The table below lists the maximum shift of a host atom and defect formation energy of 10 point defects in crystals that contain scandium, which I calculated with PBE in VASP.

```
crystal,crystal structure,defect,max. shift of a host atom (Å),defect formation energy (eV)
YSc4N5,C2/m,"Sc vacancy (site 2 of 2), cell of 29 atoms",0.23,8.99
ScTaSi2O8,I-4m2,"O vacancy (site 2 of 2), cell of 35 atoms",0.22,5.24
ScInN2,R-3m,"In vacancy, cell of 27 atoms",0.13,4.25
Sc4AlN5,C2/m,"N vacancy (next to 2 Al and 4 Sc), cell of 29 atoms",0.12,3.01
Sc3In2N5,C2/m,"N vacancy (next to 1 In and 5 Sc), cell of 29 atoms",0.30,2.94
ScAu3,P6_3/mmc,"Au interstitial, cell of 25 atoms",0.62,2.90
LiScCoH5,P4/nmm,"Co-on-Li antisite, cell of 32 atoms",0.46,2.73
SrSc2HfGe2,I4mm,"Ge vacancy (9-fold site), cell of 29 atoms",0.55,2.48
ScGaN2,Cm,"H interstitial, +1% biaxial strain in the (11-20) plane, cell of 33 atoms",0.92,1.30
YSc2N3,P2/m,"F interstitial, cell of 25 atoms",2.00,-1.14
```

The maximum shift of a host atom ranges from 0.12 Å for the N vacancy in Sc4AlN5 up to 2.00 Å for the F interstitial in YSc2N3. As a rough rule, the higher the defect formation energy, the smaller the maximum shift of a host atom, with some exceptions. Compare the Sc vacancy in YSc4N5 and the N vacancy in Sc4AlN5. The defect formation energy is 8.99 eV for the Sc vacancy in YSc4N5 and 3.01 eV for the N vacancy in Sc4AlN5, the maximum shift of a host atom 0.23 Å and 0.12 Å. Here the crystal with the higher defect formation energy has the larger maximum shift of a host atom, contrary to the trend.

Every defect considered is neutral, and I measure its energy against the pure elements as the source and sink of atoms.